Band gaps for a set of crystals that contain lanthanum

Using GPAW 26.7.0 at the rSCAN level, we obtained the band gaps of 16 crystals that contain lanthanum, as listed below. Structural relaxation had been carried out beforehand with PBE. The column of mean atomic masses follows from the composition alone and required no calculation.

| crystal | band gap (eV) | mean atomic mass (u) |
|---|---|---|
| LaYAl2O6 (I-42m) | 4.17 | 37.78 |
| LaScO3 (P3m1) | 3.87 | 46.37 |
| LaLuAl2O6 (R3) | 5.67 | 46.38 |
| LaLuAl2O6 (I-42m) | 4.42 | 46.38 |
| LaYO3 (P3m1) | 4.44 | 55.16 |
| Cs2LiLaCl6 (Fm-3m) | 5.15 | 62.44 |
| LaTaO4 (P-4m2) | 2.41 | 63.98 |
| La2O3 (P-3m1) | 4.22 | 65.16 |
| LaLuO3 (P3m1) | 4.53 | 72.38 |
| LaCo2Ge2 (I4/mmm) | 0.00 | 80.41 |
| LaCo2As2 (I4/mmm) | 0.00 | 81.32 |
| LaIn3 (Cu3Au type) | 0.00 | 120.84 |
| LaSn3 (Cu3Au type) | 0.00 | 123.76 |
| LaSb (rock salt) | 0.00 | 130.34 |
| LaPb3 (Cu3Au type) | 0.00 | 190.13 |
| LaBi3 (Cu3Au type) | 0.00 | 191.46 |

Crystals with a higher mean atomic mass tend to have a smaller band gap. One departure from this trend involves Cs2LiLaCl6 and LaYAl2O6: although the mean atomic mass of Cs2LiLaCl6 is higher (62.44 u versus 37.78 u), its band gap, 5.15 eV, is larger than that of LaYAl2O6, 4.17 eV. In LaLuO3 and LaScO3 we find one more exception: LaLuO3 has the higher mean atomic mass (72.38 u vs. 46.37 u), while its band gap is larger (4.53 eV vs. 3.87 eV). The 8 crystals that contain oxygen have a mean band gap of 4.22 eV, compared with 0.64 eV for the rest.